### Maximum shift of a host atom, defect formation energy and outward shift of the neighbours across a set of indium vacancies in crystals that contain nitrogen

For 13 indium vacancies in crystals that contain nitrogen the table gives maximum shift of a host atom, defect formation energy and outward shift of the neighbours. The numbers were calculated with PBEsol, run in VASP.

| crystal | crystal structure | defect | max. shift of a host atom (Å) | defect formation energy (eV) | mean outward shift of neighbours (Å) |
|---|---|---|---|---|---|
| In3AsPN | Imm2 | In vacancy (next to 2 N and 2 P), cell of 29 atoms | 0.829 | 3.420 | -0.2 |
| Al2GaIn3N6 | P3m1 | In vacancy (site 3 of 3), cell of 35 atoms | 0.191 | 6.136 | 0.1 |
| AlIn2Sb2N | P3m1 | In vacancy (3-fold site), cell of 23 atoms | 0.954 | 1.200 | 0.4 |
| Sc5In2N7 | C2/m | In vacancy, cell of 27 atoms | 0.121 | 4.791 | 0.1 |
| Y2ScInN4 | R3m | In vacancy, cell of 31 atoms | 0.124 | 5.267 | 0.1 |
| Al2GaInN4 | P-42m | In vacancy, cell of 31 atoms | 0.046 | 5.965 | 0.0 |
| Al2In5N7 | C2 | In vacancy (site 1 of 3), cell of 27 atoms | 0.251 | 6.033 | 0.2 |
| Sc2InN3 | P2_1/m | In vacancy, cell of 23 atoms | 0.110 | 5.020 | 0.1 |
| InAlN2 | P3m1 | In vacancy (site 1 of 3), cell of 35 atoms | 0.170 | 5.928 | 0.1 |
| YScInN3 | P3m1 | In vacancy, cell of 23 atoms | 0.130 | 5.199 | 0.1 |
| Sc3GaIn3N7 | R3m | In vacancy (site 1 of 3), cell of 41 atoms | 0.181 | 4.189 | 0.1 |
| Y3InN4 | Cmmm | In vacancy, cell of 31 atoms | 0.181 | 5.144 | 0.2 |
| ScInN2 | P2/m | In vacancy (site 2 of 2), cell of 23 atoms | 0.115 | 4.878 | 0.1 |

The highest defect formation energy belongs to the In vacancy in Al2GaIn3N6, at 6.136 eV, and the lowest defect formation energy to the In vacancy in AlIn2Sb2N, at 1.200 eV. In this table, maximum shift of a host atom and defect formation energy show no clear relation.

Each defect is neutral, and the energies count atoms as exchanged with the pure elements.